**Computed distance to the site's neighbours and change in volume per atom of selected point defects in crystals that contain copper**

For 10 point defects in crystals that contain copper, the distance to the site's neighbours and change in volume per atom were calculated with MACE-MPA-0 using MACE, and the results are collected in the table below.

```
crystal     crystal structure                                        defect  mean distance to neighbours (Å)  change in volume (%)
Al2Cu4Pt                  R3m                                        25% Cd                             2.93                11.059
CuPN2                   I-42d                                         5% Ge                             2.18                 4.373
Al2Cu                  I4/mcm                                      12.5% Ti                             2.64                 2.964
Cu3AsSe4                I-42m                                      16.7% Zn                             2.51                 2.897
Cu3Sn                P6_3/mmc                    Au-doped, cell of 24 atoms                             2.80                 2.198
ZnCu2SiSe4             Pmn2_1                                        25% Cd                             2.68                 1.497
Ti2Cu                  I4/mmm                                      11.1% Au                             2.82                 1.097
LaInCu2O4                C2/m  25% N, +2% biaxial strain in the (001) plane                             1.79                 0.604
CuAg2Sn                  Pmm2                                      6.25% Au                             2.94                 0.443
Cu3Pt              Cu3Au type                    Co-doped, cell of 32 atoms                             2.59                -0.939
```

The change in volume per atom and the distance to the site's neighbours do not appear to be related in any clear way for these crystals. Of the crystals in the table, CuAg2Sn with 6.25% Au has the largest distance to the site's neighbours (2.94 Å) and LaInCu2O4 with 25% N the smallest distance to the site's neighbours (1.79 Å).